Crystals that contain cadmium: mean nearest-neighbour distance and band gap

For 8 crystals that contain cadmium, I calculated the mean nearest-neighbour distance and band gap with PBEsol in GPAW 26.7.0. The results are in the table below.

| crystal | structure | mean nearest-neighbour distance (Å) | band gap (eV) |
|---|---|---|---|
| CdAu | Pmma | 2.90 | 0.0 |
| Zr3Cd | Cu3Au type | 3.10 | 0.0 |
| Cd2PCl | R3m | 2.52 | 0.0 |
| Cd3Te2Se | I4/mmm | 2.86 | 0.0 |
| Cd3HgTe4 | P-4m2 | 2.80 | 0.3 |
| ZnCdSnO3 | Pmm2 | 2.02 | 0.4 |
| Cd4TeSeS2 | I-42m | 2.58 | 0.6 |
| CsCdI2Br | Fmmm | 3.09 | 1.2 |

As far as this table shows, the mean nearest-neighbour distance gives no clear indication of the band gap. Although the mean nearest-neighbour distance of Zr3Cd and that of CsCdI2Br are almost equal, at 3.10 Å and 3.09 Å, their band gap differs clearly: 0.0 eV against 1.2 eV.

I would add that PBEsol tends to give band gaps smaller than those measured.